Here we look at 12 films with (110) faces that contain carbon. Their surface energy and mean nearest-neighbour distance were calculated with PBEsol, using GPAW 26.7.0, and are given in the table.

```
crystal	crystal structure	film	surface energy (J/m²)	mean nearest-neighbour distance (Å)
ZrVC2(110)	P4/mmm	4.4 Å	1.478	2.0617
LaC2(110)	I4/mmm	5.5 Å	0.660	1.7382
NbC(110)	rock salt	12.6 Å	3.422	2.1673
TaC(110)	rock salt	9.4 Å	3.581	2.1602
TaNbC2(110)	P4/mmm	4.4 Å	1.949	2.1304
Si2GeC(110)	I-42d	8.8 Å	1.593	2.0008
Nb6C5(110)	C2/m	9.0 Å	3.066	2.0782
Si3C(110)	Imm2	9.7 Å	1.534	1.8782
Ge3C2(110)	Imm2	8.1 Å	1.770	2.0277
HfTiC2(110)	P4/mmm	6.7 Å	1.877	2.1810
Si3Ge2C3(110)	Fmm2	7.1 Å	1.764	1.9362
Si3GeC2(110)	C222_1	4.5 Å	1.311	1.9080
```

In general, the surface energy and the mean nearest-neighbour distance go up together, although not in every case. Si3Ge2C3(110) and ZrVC2(110) depart from this pattern. The surface energy is higher for Si3Ge2C3(110) (1.764 J/m²) than for ZrVC2(110) (1.478 J/m²), yet the mean nearest-neighbour distance of Si3Ge2C3(110), at 1.9362 Å, is smaller than the 2.0617 Å found for ZrVC2(110). The 3 crystals that contain niobium have a mean surface energy of 2.812 J/m², compared with 1.730 J/m² for the others. Looking at the surface energy, the two ends are TaC(110) (3.581 J/m²) and LaC2(110) (0.660 J/m²).